The work function and net spin moment per atom reported here for 11 single layers are calculated values. I obtained them with PBE, as implemented in CP2K, and list them in the table.

\begin{tabular}{lrr}
\hline
crystal & work function (eV) & net moment per atom (μB) \\
\hline
VSnS4 & 6.29 & 0.132 \\
VSnSe2S2 & 5.76 & 0.152 \\
V2PtSnSe4S4 & 5.66 & 0.172 \\
NbVS4 & 6.17 & 0.286 \\
NiPSe3 & 4.88 & 0.374 \\
CrPTe4 & 4.85 & 0.453 \\
VCl3 & 5.95 & 0.500 \\
MnSbSe3 & 4.91 & 0.600 \\
MnSe & 4.54 & 0.722 \\
MnTe & 4.23 & 0.820 \\
MnPSe3 & 5.15 & 0.991 \\
\hline
\end{tabular}

The net spin moment per atom ranges from 0.132 μB for VSnS4 to 0.991 μB for MnPSe3. As a rule, though not without exception, a crystal with a larger work function has a smaller net spin moment per atom here.

The trend breaks down for MnPSe3 relative to CrPTe4. Its work function is larger, at 5.15 eV against 4.85 eV, but its net spin moment per atom is larger, at 0.991 μB against 0.453 μB. Of the crystals in the table, 4 contain manganese. Their net spin moment per atom averages 0.783 μB, against 0.296 μB for all others.